# Computed maximum shift of a host atom and outward shift of the neighbours for a set of point defects in crystals that contain silicon

This section reports the maximum shift of a host atom and outward shift of the neighbours of 15 point defects in crystals that contain silicon. The values were calculated with the unnamed plane-wave code, using PBEsol.

| crystal | crystal structure | defect | max. shift of a host atom (Å) | mean outward shift of neighbours (Å) |
|---|---|---|---|---|
| Nb2VSi6 | C222 | Nb vacancy, cell of 35 atoms | 0.2 | -0.09 |
| SnSiO4 | P2 | O vacancy (site 1 of 6), cell of 35 atoms | 0.6 | 0.13 |
| Co2SiGe | P2_1 | Co-on-Si antisite (next to 7 Co, 3 Ge and 3 Si), cell of 32 atoms | 0.2 | 0.00 |
| RuWSi | P-62m | W-on-Si antisite (3-fold site), cell of 27 atoms | 0.1 | 0.06 |
| NiPtSi2 | Pm | Ni vacancy (site 2 of 3), cell of 23 atoms | 0.1 | -0.05 |
| SiGeSnN4 | Pm | Si-on-Sn antisite (site 1 of 2), cell of 28 atoms | 0.4 | -0.27 |
| Ni4SiGe | Pmn2_1 | Ni vacancy (site 2 of 4), cell of 23 atoms | 0.1 | -0.02 |
| Si3N4 | P6_3/m | Si vacancy, cell of 41 atoms | 0.2 | 0.09 |
| Ti4Si5Ge3 | C2 | Ti-on-Ge antisite (site 3 of 3), cell of 36 atoms | 0.2 | 0.01 |
| HfTiMo2Si4 | C2/m | Mo-on-Ti antisite, cell of 32 atoms | 0.1 | 0.00 |
| CaZrCo4Si4 | C2/m | Co vacancy (site 1 of 2), cell of 29 atoms | 0.2 | -0.19 |
| ThFe2SiC | Cmcm | Th-on-Fe antisite, cell of 30 atoms | 0.6 | 0.24 |
| LaIrSi3 | I4mm | Ir vacancy, cell of 44 atoms | 0.1 | -0.08 |
| SiGe | C2/c | Ge vacancy, cell of 31 atoms | 1.2 | -0.42 |
| Ta5Si3 | P6_3/mcm | Ta vacancy (8-fold site), cell of 31 atoms | 0.1 | -0.10 |

No tendency linking the outward shift of the neighbours to the maximum shift of a host atom could be identified from these data.